This table holds calculated values of Grüneisen parameter, band gap and shear modulus for 7 crystals of three elements. The calculations used LDA and were run in VASP 6.6.1.

| crystal | structure | Grüneisen parameter at 300 K | band gap (eV) | shear modulus (GPa) |
|---|---|---|---|---|
| Ba2SeS | P4/mmm | 1.4 | 1.79 | 25.67 |
| MgZnTe2 | P-4m2 | 0.6 | 1.55 | 16.77 |
| Li2AlPd | F-43m | 1.5 | 0.00 | 35.62 |
| CdZnS2 | P-4m2 | 0.6 | 1.36 | 25.55 |
| ZnBe3Se4 | P-43m | 0.9 | 2.49 | 47.20 |
| Ca2PI | R-3m | 1.5 | 1.32 | 25.84 |
| ZrPtSi | half-Heusler | 1.6 | 1.43 | 68.91 |

ZrPtSi reaches the highest shear modulus in the table (68.91 GPa), while MgZnTe2 has the lowest (16.77 GPa). As the Grüneisen parameter grows, the shear modulus tends to grow with it, though not in every case. An exception appears between Ca2PI (Grüneisen parameter 1.5, shear modulus 25.84 GPa) and ZnBe3Se4 (Grüneisen parameter 0.9, shear modulus 47.20 GPa). The Grüneisen parameter is larger for Ca2PI, but its shear modulus is lower.